Densities of states near the Fermi level of crystals that contain oxygen

This table presents the densities of states near the Fermi level of 16 crystals that contain oxygen. The values were computed with PBE using SIESTA. The underlying structures are those obtained from an earlier relaxation with PBEsol. The mean atomic mass is obtained from the formula, not from the computational results.

| crystal | structure | DOS within 0.2 eV of the Fermi level (states/eV per atom) | mean atomic mass (u) |
|---|---|---|---|
| AlHgO2 | R-3m | 0.376 | 65 |
| TiNbO4 | I-4m2 | 0.583 | 34 |
| SrHfTi2O6 | R32 | 0.402 | 46 |
| Li2NbCuO4 | P-6m2 | 0.286 | 29 |
| TaO2 | rutile | 0.395 | 71 |
| Ba2TiRuO6 | P4/mmm | 0.384 | 52 |
| ScTiAl2O6 | R3 | 0.504 | 24 |
| IrWO4 | Cmmm | 0.271 | 73 |
| Hf2GaAgO6 | P4/mmm | 0.451 | 63 |
| KLaRu2O6 | P4/mmm | 0.683 | 48 |
| Ta3MoO6 | R3 | 0.534 | 73 |
| TiNbO4 | Cmmm | 0.551 | 34 |
| Ba2NbFeO6 | P4/mmm | 0.239 | 52 |
| Sr2ZrMoO6 | P4/mmm | 0.272 | 46 |
| VBO3 | R-3c | 0.393 | 22 |
| BaHf3O6 | P4/mmm | 0.498 | 77 |

Among the crystals in the table, KLaRu2O6 has the highest density of states near the Fermi level, at 0.683 states/eV per atom, while Ba2NbFeO6 has the lowest, at 0.239 states/eV per atom. Within this set, the mean atomic mass does not follow the density of states near the Fermi level in any recognizable way.